## Table of band gap and volume per atom for crystals that contain potassium

For 9 crystals that contain potassium, WC calculations in SIESTA yield the band gap and volume per atom shown in the table. WC usually gives band gaps smaller than the measured values.

| crystal | structure | band gap (eV) | volume per atom (Å³) |
|---|---|---|---|
| KNaHI | P4mm | 3.587 | 31.4 |
| KLiS | P4/nmm | 3.203 | 21.3 |
| KBiO3 | cubic perovskite | 0.000 | 15.8 |
| CsK4 | C2/m | 0.000 | 67.0 |
| K2ZnCdAs2 | P-6m2 | 0.000 | 27.7 |
| KYHf2Te6 | Amm2 | 0.000 | 35.2 |
| K2O | antifluorite | 1.958 | 21.2 |
| KLiTe | P4/nmm | 2.502 | 29.4 |
| KNaWCl6 | F-43m | 0.000 | 24.3 |

These results do not tie the band gap to the volume per atom in any consistent way.